The following table gives the degree of spin polarisation near the Fermi level, net spin moment per atom and density of states near the Fermi level of 9 crystals of two elements, as calculated with mBEEF in VASP 6.6.1. Before these calculations, the structures were relaxed with PBEsol. Values of the mean atomic mass were taken from the chemical formula and did not come from the calculations.

```
crystal	structure	degree of spin polarisation (%)	net moment per atom (μB)	mean atomic mass (u)	DOS within 0.2 eV of the Fermi level (states/eV per atom)
Al2Ru5	R-3m	5.8	0.29	79.9	0.7
MnPt7	Cmmm	13.1	0.59	177.6	1.0
MnPt5	Cmmm	14.4	0.80	171.7	0.8
Co3Mo	P6_3/mmc	23.5	0.42	68.2	0.7
Fe3Sn	P6_3/mmc	27.1	1.86	71.6	0.5
Nb2Co7	C2/m	41.6	0.94	66.5	1.0
Al2Fe5	R-3m	42.3	1.62	47.6	0.7
MnAl	P4/mmm	47.2	1.28	41.0	0.5
YCo2	cubic Laves	48.2	0.60	68.9	0.7
```

Among these crystals, Al2Ru5 had the lowest degree of spin polarisation near the Fermi level (5.8 %) and YCo2 the highest (48.2 %). The degree of spin polarisation near the Fermi level and the mean atomic mass tended to move in opposite directions: where the degree of spin polarisation near the Fermi level was higher, the mean atomic mass was usually lower. An exception to this tendency was YCo2: its degree of spin polarisation near the Fermi level was higher than that of Nb2Co7 (48.2 % against 41.6 %), yet its mean atomic mass was higher (68.9 u against 66.5 u).